Here are calculated values for 19 crystals that contain sulfur, covering formation energy and density, obtained with MACE-MPA-0 using MACE. The mean atomic mass column comes straight from the chemical formula rather than from the calculations.

| crystal | structure | formation energy (eV/atom) | density (g/cm³) | mean atomic mass (u) |
|---|---|---|---|---|
| PdPt3S4 | Fmmm | -0.43 | 8.88 | 102.5 |
| GaCuHg2Se3S | Cm | -0.34 | 6.49 | 100.4 |
| Tl2CuAgS4 | I-4 | -0.19 | 5.99 | 88.6 |
| ZnCdHg2S4 | Cm | -0.42 | 5.87 | 88.4 |
| Zn4Te2SeS | Pm | -0.59 | 5.07 | 78.5 |
| GeAs2Te2S2 | Imm2 | 0.01 | 5.05 | 77.4 |
| SnS | Pnma | -0.46 | 4.79 | 75.4 |
| BaSnS3 | P6_3/mmc | -1.04 | 4.40 | 70.4 |
| Ge4Se5S3 | C2 | -0.28 | 3.96 | 65.1 |
| Zn5SnSe3S3 | P3m1 | -0.65 | 4.51 | 64.9 |
| MnCu2PbS4 | I-42m | -0.36 | 5.13 | 64.7 |
| Al2HgS4 | spinel | -0.81 | 4.55 | 54.7 |
| Y4S3O3 | Pnc2 | -2.71 | 3.98 | 50.0 |
| CdCu2SiS4 | Ama2 | -0.38 | 3.99 | 49.5 |
| NiS | rock salt | -0.20 | 5.66 | 45.4 |
| Ca2Zn2S3O | Pmm2 | -1.42 | 3.67 | 40.4 |
| VS2 | Pbcn | -0.74 | 3.89 | 38.4 |
| LiCr4AlS8 | F-43m | -0.86 | 3.26 | 35.6 |
| B2CS | I-42d | -0.11 | 2.95 | 16.4 |

The density is highest for PdPt3S4, at 8.88 g/cm³, and lowest for B2CS, at 2.95 g/cm³. Crystals with a higher mean atomic mass tend to have a higher density as well, though the trend is not strict. One pair that goes against the trend is BaSnS3 and NiS. The mean atomic mass is 70.4 u for BaSnS3 and 45.4 u for NiS, while the density is 4.40 g/cm³ and 5.66 g/cm³, so the density of BaSnS3 is lower despite its higher mean atomic mass. Compared with NiS, the crystal BaSnS3 has heavier atoms, yet it is less dense. This comes down to volume: BaSnS3 has 26.611 Å³ per atom and NiS has 13.310 Å³, and because density is mean atomic mass divided by volume per atom, the larger volume more than makes up for the heavier atoms.